The table below gives the volume per atom and density of 10 crystals that contain nitrogen, calculated with PBE in VASP. Unlike the other columns, the mean atomic mass is taken from the formula rather than from the calculations.

| crystal | structure | volume per atom (Å³) | density (g/cm³) | mean atomic mass (u) |
|---|---|---|---|---|
| Zr5AlN6 | P-6m2 | 11.7 | 6.71 | 47 |
| Al4N3 | Cm | 11.7 | 3.03 | 21 |
| Mg3Si2N | P4/mmm | 14.6 | 2.72 | 24 |
| VAl4N2 | P1 | 12.1 | 3.67 | 27 |
| Si4N5 | P-6m2 | 9.3 | 3.62 | 20 |
| B4N3 | C2 | 8.5 | 2.38 | 12 |
| Cs4N3 | Pm-3m | 35.2 | 3.87 | 82 |
| Ca2Ge3N | P-6m2 | 20.6 | 4.19 | 52 |
| Al3SiNO | R3m | 12.0 | 3.20 | 23 |
| Li2GeN | I4/mmm | 21.7 | 1.92 | 25 |

Crystals with a higher mean atomic mass tend, on the whole, to have a larger volume per atom as well. An exception can be seen in Zr5AlN6, whose mean atomic mass (47 u) is higher than that of Mg3Si2N (24 u), while its volume per atom (11.7 Å³) is smaller than that of Mg3Si2N (14.6 Å³). The volume per atom ranges from 8.5 Å³ for B4N3 to 35.2 Å³ for Cs4N3. With PBE, volumes usually come out slightly larger than measured. The densities are correspondingly slightly too low.